Calculations with SCAN, carried out in VASP, provided the minimum direct gaps of the 16 crystals that contain aluminium given in the table. Prior to these calculations, all structures had been relaxed with PBEsol. Mean atomic masses were obtained from the chemical formulas rather than from the calculations.

<table>
<tr><th>crystal</th><th>structure</th><th>minimum direct gap (eV)</th><th>mean atomic mass (u)</th></tr>
<tr><td>GaAlSb2</td><td>R3m</td><td>0.385</td><td>85.06</td></tr>
<tr><td>Al2GaSb3</td><td>P3m1</td><td>0.609</td><td>81.49</td></tr>
<tr><td>AlGa2In2As5</td><td>Cm</td><td>0.499</td><td>77.07</td></tr>
<tr><td>ScAlGaInSe6</td><td>R3</td><td>1.321</td><td>73.03</td></tr>
<tr><td>Al4SbAs3</td><td>Cm</td><td>1.291</td><td>56.81</td></tr>
<tr><td>ZrAl2PbO6</td><td>R32</td><td>3.182</td><td>44.84</td></tr>
<tr><td>ScAl2InO6</td><td>R3</td><td>4.148</td><td>30.97</td></tr>
<tr><td>AlCuO2</td><td>P6_3/mmc</td><td>2.828</td><td>30.63</td></tr>
<tr><td>SrTiAl2O6</td><td>R32</td><td>2.224</td><td>28.54</td></tr>
<tr><td>CaZrAl2O6</td><td>R32</td><td>4.252</td><td>28.13</td></tr>
<tr><td>Al5InN6</td><td>P3m1</td><td>1.824</td><td>27.81</td></tr>
<tr><td>Sc4AlN5</td><td>C2/m</td><td>1.712</td><td>27.68</td></tr>
<tr><td>Sc3AlN4</td><td>P2_1/m</td><td>0.638</td><td>27.23</td></tr>
<tr><td>ScAlN2</td><td>P-6m2</td><td>2.313</td><td>24.99</td></tr>
<tr><td>MgAl2O4</td><td>spinel</td><td>6.076</td><td>20.32</td></tr>
<tr><td>MgAl2O4</td><td>Cmcm</td><td>6.020</td><td>20.32</td></tr>
</table>

The mean atomic masses and minimum direct gaps in the table are broadly anticorrelated: crystals with a higher mean atomic mass mostly show a smaller minimum direct gap. This trend is not followed by ZrAl2PbO6 and Sc3AlN4. For ZrAl2PbO6, the mean atomic mass is 44.84 u and the minimum direct gap is 3.182 eV, while for Sc3AlN4 they are 27.23 u and 0.638 eV. Thus the mean atomic mass of ZrAl2PbO6 is higher, but its minimum direct gap is larger. An additional case in which the trend is not obeyed is given by ScAl2InO6 and Sc4AlN5. Of the two, the higher mean atomic mass is found for ScAl2InO6, at 30.97 u versus 27.68 u, while the minimum direct gap of ScAl2InO6 is larger, at 4.148 eV versus 1.712 eV. For CaZrAl2O6 and Sc4AlN5, nearly identical mean atomic masses (28.13 u vs 27.68 u) are accompanied by distinctly different minimum direct gaps (4.252 eV vs 1.712 eV).